We calculate the work function, density of states near the Fermi level and surface energy of 8 films with (111) faces with r2SCAN in VASP, and the following table reports the results.

\begin{tabular}{lrrrrr}
\hline
crystal & crystal structure & film & work function (eV) & DOS within 0.2 eV of the Fermi level (states/eV per atom) & surface energy (J/m²) \\
\hline
TiGa3(111) & Cu3Au type & 9.1 Å & 4.3 & 0.32 & 0.49 \\
ThTl3(111) & Cu3Au type & 8.2 Å & 3.8 & 0.83 & 0.76 \\
Au(111) & fcc & 11.8 Å & 5.1 & 0.29 & 0.89 \\
YGa3(111) & Cu3Au type & 7.3 Å & 4.0 & 0.57 & 1.00 \\
HgPt3(111) & Cu3Au type & 9.3 Å & 5.2 & 1.02 & 1.12 \\
Pt3O4(111) & Pm-3n & 4.8 Å & 5.5 & 1.20 & 1.84 \\
Rh(111) & fcc & 6.6 Å & 5.0 & 1.59 & 2.22 \\
V(111) & bcc & 7.7 Å & 3.8 & 1.45 & 2.94 \\
\hline
\end{tabular}

Among these crystals, Rh(111) has the highest density of states near the Fermi level, 1.59 states/eV per atom, and Au(111) the lowest, 0.29 states/eV per atom. On the whole, the density of states near the Fermi level grows with the surface energy, although the trend admits exceptions. One exception concerns Au(111) and TiGa3(111): Au(111) has the higher surface energy, 0.89 J/m² compared with 0.49 J/m², but its density of states near the Fermi level, 0.29 states/eV per atom, is lower than the 0.32 states/eV per atom of TiGa3(111).